The table below lists the ionisation energy and minimum direct gap of 9 films that contain silicon, all calculated with LDA in GPAW 26.7.0. We did not relax the structures with the same method. They had been relaxed with r2SCAN before these calculations.

<table>
<tr><th>crystal</th><th>crystal structure</th><th>film</th><th>ionisation energy (eV)</th><th>minimum direct gap (eV)</th></tr>
<tr><td>SiGeO4(010)</td><td>Cmmm</td><td>9.2 Å</td><td>7.7</td><td>1.994</td></tr>
<tr><td>Si5Sn(010)</td><td>Imm2</td><td>17.8 Å, H-capped</td><td>4.4</td><td>0.449</td></tr>
<tr><td>SiO2(001)</td><td>rutile</td><td>6.7 Å</td><td>7.1</td><td>2.510</td></tr>
<tr><td>TiSi3C4(11-20)</td><td>P3m1</td><td>7.8 Å</td><td>4.9</td><td>0.761</td></tr>
<tr><td>Si3Sn(11-20)</td><td>P3m1</td><td>10.0 Å, H-capped</td><td>4.7</td><td>1.519</td></tr>
<tr><td>Si4GeSn(11-20)</td><td>P3m1</td><td>8.1 Å, H-capped</td><td>4.8</td><td>1.107</td></tr>
<tr><td>Si3N4(0001)</td><td>P6_3/m</td><td>4.4 Å</td><td>6.1</td><td>1.408</td></tr>
<tr><td>ZrSiC2(11-20)</td><td>R3m</td><td>9.9 Å</td><td>3.9</td><td>0.839</td></tr>
<tr><td>Si2Sn(100)</td><td>I-4m2</td><td>6.1 Å, H-capped</td><td>4.7</td><td>0.911</td></tr>
</table>

If you compare two crystals from the table, the one with the higher ionisation energy usually also has the larger minimum direct gap. The tendency does not hold for TiSi3C4(11-20) and Si3Sn(11-20). The ionisation energy of TiSi3C4(11-20) is higher, 4.9 eV compared with 4.7 eV, but its minimum direct gap, 0.761 eV, is smaller than that of Si3Sn(11-20), 1.519 eV. In the minimum direct gap column the two ends are SiO2(001) and Si5Sn(010): SiO2(001) has the largest minimum direct gap with 2.510 eV, and Si5Sn(010) the smallest minimum direct gap with 0.449 eV.